Computed formation energy and net spin moment per atom outside the frozen 4f shells for a set of crystals of four elements

The following table collects formation energy and net spin moment per atom outside the frozen 4f shells for 7 crystals of four elements. These are calculated values, obtained with PBE+U using VASP 6.6.1.

```
crystal,formation energy (eV/atom),"net moment per atom, without frozen 4f (μB)"
CaPrMn2O6 (Pmn2_1),-2.753,0.7
Ba2SmFe3O7 (Fmm2),-2.486,0.0
CaPrMn4O7 (C2),-2.412,0.0
BaTmFe4O7 (P1),-2.274,0.1
SrPrCo3O7 (P2_1),-2.149,0.3
NdEu2Ni13B2 (P6/mmm),-0.244,0.7
Eu2DyFe6Sn5 (Immm),-0.172,0.1
```

If we compare the formation energy with the net spin moment per atom outside the frozen 4f shells, no clear pattern appears in this set of crystals. If we take the 3 crystals that contain praseodymium, their mean formation energy is -2.438 eV/atom. For the remaining crystals it is -1.294 eV/atom.